### Data set of volume per atom and effective hole mass for crystals that contain hafnium

The volume per atom and effective hole mass given here for 7 crystals that contain hafnium were obtained by calculation, using LDA+U as implemented in SIESTA 5.4.2.

```json
[
  {"crystal": "ZrHfTi6O16 (Pmmm)", "volume per atom (Å³)": 10.812, "hole mass (mₑ)": 1.9},
  {"crystal": "HfTiSn2O8 (P-1)", "volume per atom (Å³)": 11.695, "hole mass (mₑ)": 1.7},
  {"crystal": "HfGeO4 (Cmmm)", "volume per atom (Å³)": 10.812, "hole mass (mₑ)": 1.6},
  {"crystal": "HfGeSn2O8 (Cmm2)", "volume per atom (Å³)": 11.474, "hole mass (mₑ)": 1.6},
  {"crystal": "HfTiGe2O6 (Amm2)", "volume per atom (Å³)": 12.613, "hole mass (mₑ)": 0.7},
  {"crystal": "HfTiPb2O6 (P4mm)", "volume per atom (Å³)": 12.898, "hole mass (mₑ)": 0.5},
  {"crystal": "HfTi2Pb3O9 (P4mm)", "volume per atom (Å³)": 12.608, "hole mass (mₑ)": 0.5}
]
```

In most cases, a crystal whose volume per atom is larger has an effective hole mass that is smaller, although there are exceptions. Not every pair follows the trend. HfTiSn2O8, whose volume per atom is larger than that of HfGeO4 (11.695 Å³ versus 10.812 Å³), has an effective hole mass of 1.7 mₑ, which is larger than the 1.6 mₑ found for HfGeO4. Some of these crystals exist only on paper, and calculations of this kind do not show which of them can be made.